### Calculated minimum direct gaps of crystals that contain boron

For 9 crystals that contain boron, the table gives the minimum direct gaps as calculated with G0W0@r2SCAN in VASP 6.6.1. The structures had been relaxed with r2SCAN before these calculations. Mean atomic masses are taken from the formulas, not from the calculations. These calculations do not show whether all of these crystals can be made, and some exist only on paper.

```
crystal,structure,mean atomic mass (u),minimum direct gap (eV)
CuBC4N4,P-43m,18,5.28
AlB2N3,Imm2,15,5.00
B4AsP3,R3m,26,3.58
B5SbAs4,R3m,48,2.54
B2AsP,Cm,32,2.12
B7Sb2As2P3,R3m,40,2.06
B3Sb2As,P3m1,58,1.80
GaBP2,P3m1,36,1.37
TlCu2BSe4,I-4,82,0.43
```

- The minimum direct gap is largest for CuBC4N4 (5.28 eV) and smallest for TlCu2BSe4 (0.43 eV).
- The crystals with a higher mean atomic mass mostly have a smaller minimum direct gap.
- Compared with GaBP2, B5SbAs4 has the higher mean atomic mass (48 u against 36 u), yet its minimum direct gap is larger, at 2.54 eV against 1.37 eV.